# Calculated formation energy and effective hole mass for crystals of four elements

The formation energy and effective hole mass of 7 crystals of four elements were computed in SIESTA 5.4.2 at the PBE+D3 level and are listed here.

```
crystal            formation energy (eV/atom)  hole mass (mₑ)
Zn3Cd4Te6Se (Cm)                      -0.3602           0.182
MgCdHgTe3 (C222)                      -0.4349           0.195
Sb2SeSI2 (Pmc2_1)                     -0.5552           0.600
Ga3In5Se5S3 (Pm)                      -0.6033           0.170
Cs3RbGa4S8 (C2)                       -1.2684           2.071
MgZnSiO4 (Imma)                       -2.4200           1.140
BaCaBr2F2 (R3m)                       -3.2946           1.792
```

Crystals with a higher formation energy mostly have a smaller effective hole mass. The tendency fails for MgCdHgTe3 and Ga3In5Se5S3. Although MgCdHgTe3 has the higher formation energy, -0.4349 eV/atom against -0.6033 eV/atom, its effective hole mass of 0.195 mₑ is larger than the 0.170 mₑ of Ga3In5Se5S3. Zn3Cd4Te6Se has the highest formation energy, -0.3602 eV/atom, while BaCaBr2F2 has the lowest, -3.2946 eV/atom.

Such calculations leave open whether all of these crystals can be made. A few exist only on paper.